# Calculated volume per atom and density for crystals of space group P4/mmm that contain oxygen

Below you'll find volume per atom and density for 13 crystals of space group P4/mmm that contain oxygen. These are calculated values (PET-OMat-S, run in UPET). The mean atomic mass column comes straight from the formula, not from the calculations.

```
crystal	mean atomic mass (u)	volume per atom (Å³)	density (g/cm³)
IrWO6	59	13.96	7.018
Sr2TaBiO6	66	15.68	7.002
Sr2FeOsO6	52	12.61	6.813
Ba2ScBiO6	62	15.54	6.675
Ba2VSnO6	54	13.78	6.510
ZrNbO4	41	10.95	6.271
BaAl2SnO6	41	11.15	6.047
BaYFe2O5	46	13.34	5.780
ScNbCd2O6	46	13.33	5.714
K2TaNbO6	45	13.20	5.638
SrCoSeO2	52	16.34	5.234
BaSc2ZrO6	41	13.27	5.186
Ca2TiCrO6	28	11.42	4.015
```

SrCoSeO2 has the largest volume per atom in the table (16.34 Å³), and ZrNbO4 has the smallest volume per atom (10.95 Å³). Crystals with a higher mean atomic mass mostly have a larger volume per atom as well, though not in every case. IrWO6 doesn't fit that tendency. Its mean atomic mass is higher than that of SrCoSeO2 (59 u against 52 u), yet its volume per atom is smaller (13.96 Å³ against 16.34 Å³). Likewise for Sr2FeOsO6 and BaYFe2O5, the mean atomic mass is higher for Sr2FeOsO6 (52 u, compared with 46 u for BaYFe2O5), and still the volume per atom of Sr2FeOsO6 is smaller (12.61 Å³, compared with 13.34 Å³).